Crystals that contain scandium: effective hole mass and band gap

We calculated the effective hole mass and band gap of 19 crystals that contain scandium. The method was PBE, and the program was VASP 6.6.1. Structural relaxation was done separately, using PBEsol. The mean atomic mass is not a calculated result. It follows directly from the chemical formula.

| crystal | structure | hole mass (mₑ) | band gap (eV) | mean atomic mass (u) |
|---|---|---|---|---|
| YSc2InN4 | Cmme | 0.370 | 0.730 | 43.71 |
| ScNbO4 | P-4m2 | 1.278 | 1.877 | 33.64 |
| Sc5InN6 | C2/m | 0.525 | 0.634 | 35.30 |
| BaSc2Si2O8 | P-3 | 5.834 | 4.647 | 31.65 |
| Y2ScGaN4 | C2/m | 0.490 | 0.624 | 43.56 |
| Sc2AlInN4 | Pmmm | 0.385 | 0.861 | 35.97 |
| ScInSiGeO7 | P1 | 2.056 | 3.429 | 33.86 |
| ScGaInN3 | P3m1 | 0.659 | 1.626 | 45.25 |
| Sc2AlGaN4 | P4/mmm | 0.264 | 0.400 | 30.33 |
| ScAl2InN4 | P3m1 | 0.599 | 1.600 | 33.72 |
| Y3ScGa4In4N12 | P3m1 | 0.706 | 1.283 | 50.75 |
| YSc2AlN4 | P1 | 0.591 | 0.405 | 32.73 |
| YSc2In2N5 | C2/m | 0.669 | 1.417 | 47.85 |
| Sc3Al2InN6 | C2/m | 0.301 | 0.834 | 32.31 |
| LaSc2S4Br | P4/mmm | 0.623 | 0.764 | 54.62 |
| ScInN2 | I4_1/amd | 0.558 | 1.563 | 46.95 |
| Sc3GaN4 | C2/m | 0.465 | 0.561 | 32.58 |
| YScNb2O8 | P2 | 2.422 | 3.350 | 37.31 |
| Y2ScInN4 | C2/m | 0.580 | 0.915 | 49.20 |

The band gap generally increases with the effective hole mass. This holds for most, though not necessarily all, of the crystals. YSc2AlN4 and Sc2AlInN4 run against this trend. YSc2AlN4 has the larger effective hole mass (0.591 mₑ against 0.385 mₑ). Yet its band gap is smaller, at 0.405 eV against 0.861 eV.

Of all crystals listed, BaSc2Si2O8 has the largest effective hole mass (5.834 mₑ). Sc2AlGaN4 has the smallest effective hole mass (0.264 mₑ). Of the crystals listed, 4 contain oxygen. These have a mean effective hole mass of 2.897 mₑ, compared with 0.519 mₑ for the remainder.

With PBE, calculated band gaps tend to come out smaller than measured band gaps.